The bulk modulus and elastic constant C44 shown below for 10 crystals of three elements were calculated with PBE, with every run done in the unnamed plane-wave code.

| crystal | structure | bulk modulus (GPa) | C44 (GPa) |
|---|---|---|---|
| Ti2CN | P4/mmm | 266 | 192.7 |
| HfSiO4 | I4_1/amd | 213 | 105.2 |
| GaBP2 | R3m | 103 | 71.9 |
| SrNbO3 | cubic perovskite | 174 | 60.4 |
| YPtSb | half-Heusler | 96 | 47.9 |
| Cd2SeS | P4/mmm | 66 | 29.4 |
| MgGa2As2 | R-3m | 56 | 25.5 |
| KBiS2 | R-3m | 38 | 23.0 |
| Cd3TeS2 | I-4m2 | 46 | 20.7 |
| Al4P2S3 | P-6m2 | 80 | 7.4 |

- At the two ends of the bulk modulus range stand Ti2CN, at the top with 266 GPa, and KBiS2, at the bottom with 38 GPa.
- There is a general trend for the bulk modulus and the elastic constant C44 to rise together, although it does not hold for every crystal.
- The trend has exceptions. Al4P2S3 has a higher bulk modulus than MgGa2As2 (80 GPa against 56 GPa), yet its elastic constant C44, 7.4 GPa, is lower than that of MgGa2As2, 25.5 GPa.
- Mean bulk modulus: 58 GPa for the 4 crystals that contain sulfur, 151 GPa for all others.